## Films that contain hafnium: ionisation energy and band gap

This page collects ionisation energy and band gap for 8 films that contain hafnium. All values come from HSE06 calculations in VASP. We take the structures from an earlier relaxation with PBEsol.

```
crystal         crystal structure                   film  ionisation energy (eV)  band gap (eV)
HfWO4(001)                   P2_1                 10.3 Å                    2.77            0.2
HfO2(001)                       –  8 Å, O at the surface                    8.32            5.8
BaHfN2(11-20)                 R3m                  7.3 Å                    3.44            1.3
ZrHfSe4(100)                I-4m2                  5.3 Å                    6.37            1.6
HfSnS3(010)                  Pnma                  7.4 Å                    6.35            2.2
ZrHfO4(010)                     –  7 Å, O at the surface                    6.86            5.1
HfTiO4(100)                    C2                  7.3 Å                    8.74            4.8
RbHfAgTe3(001)             P2_1/m                 10.0 Å                    5.47            1.5
```

In most cases, a higher ionisation energy goes together with a larger band gap. One departure is seen for ZrHfSe4(100), whose ionisation energy of 6.37 eV is higher than the 6.35 eV of HfSnS3(010), while its band gap of 1.6 eV is smaller than the 2.2 eV of HfSnS3(010). A mean band gap of 4.0 eV holds for the 4 crystals that contain oxygen, against 1.7 eV for the remaining ones.